For 13 point defects in crystals that contain phosphorus I calculated the maximum shift of a host atom, defect formation energy and density of states near the Fermi level with PBEsol, using the unnamed plane-wave code, and the following table sets out the results.

| crystal | crystal structure | defect | max. shift of a host atom (Å) | defect formation energy (eV) | DOS within 0.4 eV of the Fermi level (states/eV per atom) |
|---|---|---|---|---|---|
| In4SbAs2P | Cmmm | Sb vacancy, cell of 31 atoms | 0.11 | -0.17 | 0.394 |
| Ga4In2Sb3P3 | Pmm2 | Ga-on-Sb antisite (site 2 of 2), cell of 24 atoms | 0.24 | 0.76 | 0.171 |
| Ni2AsP | C2/m | Ni vacancy (next to 2 As, 2 Ni and 4 P), cell of 31 atoms | 0.27 | 1.03 | 0.490 |
| GaAlP2 | P4/mmm | P interstitial, cell of 33 atoms | 0.42 | 1.23 | 0.300 |
| LiNiP2O7 | C2 | O vacancy (site 4 of 4), cell of 32 atoms | 0.83 | 1.51 | 0.254 |
| CsMn2P2 | I4/mmm | Mn vacancy, cell of 24 atoms | 0.19 | 1.72 | 0.629 |
| Nb3P2C | R32 | C-on-P antisite, cell of 24 atoms | 0.21 | 2.03 | 0.633 |
| TiP | rock salt | P vacancy, cell of 31 atoms | 0.14 | 2.28 | 0.630 |
| MnPt5P | P4/mmm | N interstitial, cell of 29 atoms | 0.15 | 2.43 | 0.426 |
| Cr5P4I4 | P3m1 | I-on-Cr antisite (site 3 of 3), cell of 26 atoms | 0.82 | 2.88 | 0.378 |
| Cr2WP3 | P-6m2 | P-on-Cr antisite, cell of 24 atoms | 0.11 | 3.46 | 0.520 |
| Nb2AsP | Imm2 | Nb vacancy (next to 2 As and 4 P), cell of 35 atoms | 0.11 | 4.40 | 0.473 |
| LaRu4P12 | Im-3 | Xe interstitial, cell of 35 atoms | 1.35 | 10.59 | 0.151 |

Here density of states near the Fermi level and defect formation energy do not follow each other in any obvious way. At one end of the range in defect formation energy stands the Xe interstitial in LaRu4P12 with 10.59 eV, at the other the Sb vacancy in In4SbAs2P with -0.17 eV.